**Surface energy and work function in films that contain titanium**

Here we look at 8 films that contain titanium. The table shows their surface energy and work function. We calculated these values with PBE, using CP2K.

| crystal | crystal structure | film | surface energy (J/m²) | work function (eV) |
|---|---|---|---|---|
| Ti3CN2(001) | Immm | 13.6 Å | 2.6 | 2.942 |
| Ti2NiPtSi2(010) | Pmc2_1 | 14.5 Å | 2.5 | 4.151 |
| Ti3NiPt2Ge3(100) | I-4m2 | 6.2 Å | 2.0 | 4.366 |
| Ti2Ni2SiGe(100) | Pmn2_1 | 3.7 Å | 2.0 | 4.242 |
| TiAlNi2(110) | Heusler | 4.2 Å | 1.9 | 4.382 |
| TiIrSi2(010) | Pmc2_1 | 4.7 Å | 1.5 | 4.968 |
| TiAl4(100) | C2/m | 7.2 Å | 1.4 | 4.351 |
| Ti2O3(100) | Pnma | 11.8 Å | 1.3 | 4.687 |

Let us start with the surface energy. Ti3CN2(001) has the highest surface energy in the table, at 2.6 J/m². Ti2O3(100) has the lowest, at 1.3 J/m². Now compare the work function with the surface energy. Crystals with a larger work function mostly have a lower surface energy. This is a tendency, not a strict rule. Be careful with this trend. For TiAlNi2(110), the work function is 4.382 eV and the surface energy is 1.9 J/m². For TiAl4(100), the work function is 4.351 eV and the surface energy is 1.4 J/m². Here the larger work function comes with a surface energy that is higher. The work function hardly differs between Ti3NiPt2Ge3(100) (4.366 eV) and TiAl4(100) (4.351 eV). The surface energy differs clearly: 2.0 J/m² for Ti3NiPt2Ge3(100), 1.4 J/m² for TiAl4(100).